Crystals that contain magnesium compared by effective electron mass, volume per atom and effective hole mass

For 13 crystals that contain magnesium we calculated the effective electron mass, volume per atom and effective hole mass with LDA, using CP2K. The results are collected in the table below. The mean atomic mass is listed for reference only. It is taken from the formula and was not calculated.

| crystal | electron mass (mₑ) | volume per atom (Å³) | mean atomic mass (u) | hole mass (mₑ) |
|---|---|---|---|---|
| Mg5Se4S (R3m) | 0.18 | 25.18 | 46.9 | 0.54 |
| Mg2GaAgSe4 (I-42m) | 0.12 | 24.81 | 67.8 | 0.34 |
| MgGeS3 (R-3) | 0.44 | 18.47 | 38.6 | 0.65 |
| CaMgGaAgSe4 (I-4) | 0.15 | 26.52 | 69.7 | 1.83 |
| CsMgCl3 (R-3m) | 0.41 | 25.67 | 52.7 | 1.42 |
| CsMgBr3 (P6_3/mmc) | 0.28 | 30.16 | 79.4 | 1.05 |
| MgSn5O6 (P4mm) | 0.35 | 16.85 | 59.5 | 1.31 |
| MgScGaO4 (R3m) | 0.41 | 11.02 | 29.0 | 1.40 |
| Mg2Ge2As3P (C2) | 0.09 | 23.32 | 56.2 | 0.18 |
| Mg2ZnCl6 (C2/m) | 0.37 | 20.55 | 36.3 | 1.26 |
| Mg3CdTe4 (Pm) | 0.13 | 33.23 | 87.0 | 0.37 |
| MgZnHgS3 (P3m1) | 0.11 | 21.85 | 64.4 | 0.30 |
| MgCu2SiSe4 (I-42m) | 0.10 | 21.27 | 61.9 | 0.28 |

The effective hole mass spans a range from 0.18 mₑ for Mg2Ge2As3P up to 1.83 mₑ for CaMgGaAgSe4. In most rows, a larger effective hole mass is paired with a larger effective electron mass. Treat this as a tendency, not a rule. When CaMgGaAgSe4 and MgGeS3 are compared, the tendency is reversed: CaMgGaAgSe4 has the larger effective hole mass, 1.83 mₑ against 0.65 mₑ, yet its effective electron mass is smaller, 0.15 mₑ against 0.44 mₑ.